## Crystals that contain phosphorus: densities of states near the Fermi level

Here we turn to 7 crystals that contain phosphorus. Their densities of states near the Fermi level, as calculated with LDA in CP2K 2026.2, are listed in the table that follows. The crystal structures used here had been relaxed beforehand with PBE. The mean atomic mass listed in the table follows from the formula of each crystal and does not depend on the calculations.

```
crystal,mean atomic mass (u),DOS within 0.2 eV of the Fermi level (states/eV per atom)
Mo2AsP (Pmc2_1),74.45,0.60
CsMn2P2 (I4/mmm),60.95,0.65
Y2Ni3PCl (R3m),60.05,0.51
YCoCuP2 (I-4m2),54.67,0.35
Zn3Cu3P4 (P-43m),51.07,0.36
InBP2 (R3m),46.89,0.08
MoP4 (C2/c),43.97,0.10
```

In most cases, a crystal with a higher density of states near the Fermi level also has a higher mean atomic mass, though this should be read as a tendency rather than a strict rule. CsMn2P2 is one case that doesn't fit. Its density of states near the Fermi level of 0.65 states/eV per atom is higher than the 0.60 states/eV per atom of Mo2AsP. Its mean atomic mass of 60.95 u is lower than the 74.45 u of Mo2AsP. In the table, CsMn2P2 has the highest density of states near the Fermi level and InBP2 the lowest, with values of 0.65 states/eV per atom and 0.08 states/eV per atom respectively.